# Films with (001) faces that contain iron: maximum atomic spin moment and work function

The table that follows gathers 8 films with (001) faces that contain iron together with their maximum atomic spin moment and work function. The values are not measured but calculated, with PBEsol as implemented in SIESTA. Before these calculations, I relaxed the structures with a different method, PBE.

\begin{tabular}{lrrrr}
\hline
crystal & crystal structure & film & max. spin moment of an atom (μB) & work function (eV) \\
\hline
Fe2N(001) & Pbcn & 4.7 Å & 2.38 & 3.694 \\
FeGe(001) & P2\_13 & 7.0 Å & 2.08 & 4.376 \\
Fe(001) & fcc & 14.0 Å & 2.83 & 4.531 \\
Fe2Co(001) & – & 12 Å, Fe at the surface & 2.77 & 4.589 \\
Cr3Fe2B5(001) & – & 7 Å, Fe at the surface & 1.98 & 4.721 \\
FeB(001) & Pnma & 4.0 Å & 2.39 & 4.727 \\
FeCoMo(001) & – & 12 Å, Mo at the surface & 2.53 & 5.173 \\
FeCoRu(001) & – & 12 Å, Ru at the surface & 2.54 & 5.310 \\
\hline
\end{tabular}

I have looked for a pattern linking work function and maximum atomic spin moment in these data and found none that is clear. Among the crystals that contain cobalt, of which there are 3, the maximum atomic spin moment averages 2.61 μB, while among the rest it averages 2.33 μB.